Crystals that contain aluminium and their maximum zone-centre phonon frequency without LO shift, density, volume per atom and formation energy

The table lists 12 crystals that contain aluminium. For each, it gives the maximum zone-centre phonon frequency without LO shift, density, volume per atom and formation energy. All values were calculated with PET-MAD-S 1.6 in UPET.

```json
[
  {"crystal": "AlCu", "structure": "CsCl type", "max. phonon at Γ, no LO shift (cm⁻¹)": 259, "density (g/cm³)": 5.810, "volume per atom (Å³)": 12.9, "formation energy (eV/atom)": -0.18},
  {"crystal": "AlPd3Pb2", "structure": "R-3m", "max. phonon at Γ, no LO shift (cm⁻¹)": 266, "density (g/cm³)": 11.128, "volume per atom (Å³)": 18.9, "formation energy (eV/atom)": -0.35},
  {"crystal": "TiAlCuW", "structure": "F-43m", "max. phonon at Γ, no LO shift (cm⁻¹)": 283, "density (g/cm³)": 9.127, "volume per atom (Å³)": 14.7, "formation energy (eV/atom)": 0.12},
  {"crystal": "AlGaIn4Sb6", "structure": "Cm", "max. phonon at Γ, no LO shift (cm⁻¹)": 296, "density (g/cm³)": 5.399, "volume per atom (Å³)": 33.0, "formation energy (eV/atom)": -0.23},
  {"crystal": "AlCu2Ag", "structure": "R-3m", "max. phonon at Γ, no LO shift (cm⁻¹)": 298, "density (g/cm³)": 8.024, "volume per atom (Å³)": 13.6, "formation energy (eV/atom)": -0.06},
  {"crystal": "ScAl2GaSb4", "structure": "Cm", "max. phonon at Γ, no LO shift (cm⁻¹)": 308, "density (g/cm³)": 4.380, "volume per atom (Å³)": 31.1, "formation energy (eV/atom)": -0.29},
  {"crystal": "Mg10Al3Cd", "structure": "Cm", "max. phonon at Γ, no LO shift (cm⁻¹)": 316, "density (g/cm³)": 2.423, "volume per atom (Å³)": 21.4, "formation energy (eV/atom)": -0.01},
  {"crystal": "LaAl6", "structure": "Pm-3m", "max. phonon at Γ, no LO shift (cm⁻¹)": 586, "density (g/cm³)": 2.255, "volume per atom (Å³)": 31.6, "formation energy (eV/atom)": 0.54},
  {"crystal": "ScAlIn4N6", "structure": "Cm", "max. phonon at Γ, no LO shift (cm⁻¹)": 668, "density (g/cm³)": 5.897, "volume per atom (Å³)": 14.4, "formation energy (eV/atom)": -0.63},
  {"crystal": "YScAl2N4", "structure": "Pm", "max. phonon at Γ, no LO shift (cm⁻¹)": 735, "density (g/cm³)": 3.804, "volume per atom (Å³)": 13.3, "formation energy (eV/atom)": -1.57},
  {"crystal": "Al3PN2", "structure": "P3m1", "max. phonon at Γ, no LO shift (cm⁻¹)": 750, "density (g/cm³)": 2.940, "volume per atom (Å³)": 13.2, "formation energy (eV/atom)": -1.03},
  {"crystal": "ScAl3B2N6", "structure": "Cm", "max. phonon at Γ, no LO shift (cm⁻¹)": 1287, "density (g/cm³)": 3.138, "volume per atom (Å³)": 10.2, "formation energy (eV/atom)": -1.12}
]
```

Among these crystals, ScAl3B2N6 has the highest maximum zone-centre phonon frequency without LO shift. AlCu has the lowest one. The density and the maximum zone-centre phonon frequency without LO shift tend to move in opposite directions. A higher density usually comes with a lower maximum zone-centre phonon frequency without LO shift. An exception is ScAlIn4N6 compared with ScAl2GaSb4. Its density is higher: 5.897 g/cm³ versus 4.380 g/cm³. Its maximum zone-centre phonon frequency without LO shift is higher: 668 cm⁻¹ versus 308 cm⁻¹. Group the crystals by whether they contain nitrogen. The 4 that do average 860 cm⁻¹ in maximum zone-centre phonon frequency without LO shift. The others average 326 cm⁻¹.